# Films that contain tellurium: minimum direct gap, ionisation energy and electron affinity

The table below lists the minimum direct gap, ionisation energy and electron affinity of 12 films that contain tellurium. I calculate all values with HSE06@PBE in GPAW. The structures come from an earlier relaxation with r2SCAN, not with the method used here.

```
crystal           crystal structure                     film  minimum direct gap (eV)  ionisation energy (eV)  electron affinity (eV)
GaTlTe2(100)                 I4/mcm                    4.2 Å                      1.3                   5.556                     4.3
SrSnTe2(001)                      –  13 Å, Sn at the surface                      1.1                   4.993                     3.9
Zn4TeSe2S(100)                I-42m                   14.2 Å                      1.5                   5.077                     3.7
MgTe2(110)                     Pa-3                   12.4 Å                      1.7                   5.248                     3.6
ZnCd2Te3(100)                  Imm2                    8.9 Å                      2.2                   5.710                     3.5
Mg2Zn4Te3S3(010)                 Cm                   12.4 Å                      2.6                   5.953                     3.4
Rb2TeCl6(111)                 Fm-3m                   12.2 Å                      3.6                   6.630                     3.2
MgZnTe2(11-20)                  R3m                    8.8 Å                      2.9                   5.986                     3.1
NaLaTe2(10-10)                 R-3m                    4.0 Å                      1.9                   4.783                     3.1
LaAsTe(010)                    Pnma                    8.3 Å                      1.3                   4.359                     3.0
ZnTe(110)               zinc blende                    4.4 Å                      3.2                   5.899                     2.7
SrCaTe2(110)                 P4/mmm                   19.4 Å                      2.6                   4.985                     2.4
```

Rb2TeCl6(111) has the largest minimum direct gap in the table, 3.6 eV, and SrSnTe2(001) the smallest, 1.1 eV. As a rule, though not a strict one, a crystal with a higher ionisation energy also has a larger minimum direct gap. Against this tendency, GaTlTe2(100) has a higher ionisation energy than SrCaTe2(110) (5.556 eV against 4.985 eV) and yet a smaller minimum direct gap (1.3 eV against 2.6 eV). SrSnTe2(001) has a minimum direct gap of 1.1 eV and SrCaTe2(110) one of 2.6 eV, although their ionisation energy is almost the same (4.993 eV and 4.985 eV).